### Films that contain strontium, with calculated work function and surface energy

The work function and surface energy listed here for 12 films that contain strontium are calculated values. We obtained them with PBE in GPAW 26.7.0.

```
crystal          crystal structure    film  work function (eV)  surface energy (J/m²)
Sr2LaTaAs4(100)               C2/m  14.3 Å                1.78                  1.068
Sr2CuO3(010)                  Immm   6.0 Å                3.47                  1.017
SrNi2Ge2(100)               I4/mmm   4.2 Å                3.64                  0.946
SrAg2Si2(100)               I4/mmm   6.6 Å                3.81                  0.924
SrPtAs(11-20)             P6_3/mmc   6.5 Å                3.61                  0.921
SrGa2H2(11-20)               P-3m1   8.9 Å                3.64                  0.916
SrSi2(001)                  P4_332   4.9 Å                3.33                  0.796
SrAl4(100)                  I4/mmm   8.9 Å                3.72                  0.793
SrAlGe(11-20)                P-6m2   8.7 Å                3.73                  0.772
SrAg4As2(10-11)               R-3m   3.9 Å                3.32                  0.710
BaSrBi(010)                   Imm2   8.0 Å                2.73                  0.435
SrCa5(100)                    C2/m   9.7 Å                2.85                  0.434
```

The highest surface energy here is that of Sr2LaTaAs4(100), 1.068 J/m², and the lowest is that of SrCa5(100), 0.434 J/m². Sorting by surface energy does not put the crystals in any recognisable order of work function.